Computed maximum gap near the Fermi level and maximum atomic spin moment of point defects in crystals that contain titanium

For 12 point defects in crystals that contain titanium, the maximum gap near the Fermi level and maximum atomic spin moment given here were computed with HSE06, using VASP 6.6.1. The geometries are taken from an earlier relaxation carried out with PBE.

| crystal | crystal structure | defect | max. gap near the Fermi level (eV) | max. spin moment of an atom (μB) |
|---|---|---|---|---|
| HfTiPb2O6 | Pmm2 | 8.33% Cl | 1.8 | 0.85 |
| BaSrTi2O6 | P4mm | Ti vacancy (5-fold site), cell of 29 atoms | 0.9 | 0.75 |
| TiO2 | C2 | 25% Al | 3.2 | 0.44 |
| ZrTi3O8 | P1 | Li interstitial, cell of 25 atoms | 3.0 | 0.72 |
| ZrTi2Pb3O9 | Pmm2 | 11.1% N | 1.5 | 0.54 |
| ZrTiPb2O6 | Pmm2 | 25% Bi | 2.7 | 0.47 |
| Mg2TiGeO6 | R3 | Mg-on-Ti antisite, cell of 40 atoms | 4.1 | 0.28 |
| TiGeO4 | Cmmm | Ge vacancy, cell of 23 atoms | 1.7 | 0.94 |
| TiSi5C6 | P3m1 | 5.56% B | 0.5 | 0.27 |
| ZrHf2TiO8 | Pmm2 | F-doped, cell of 24 atoms | 3.4 | 0.87 |
| SrTi2PbO6 | Pmm2 | O vacancy (site 1 of 4), cell of 29 atoms | 3.0 | 0.00 |
| TiSiO4 | P2 | Ti vacancy (site 2 of 3), cell of 35 atoms | 1.4 | 0.41 |

The maximum gap near the Fermi level ranges from 0.5 eV for TiSi5C6 with 5.56% B to 4.1 eV for the Mg-on-Ti antisite in Mg2TiGeO6. Across these crystals, knowing the maximum atomic spin moment says little about the maximum gap near the Fermi level.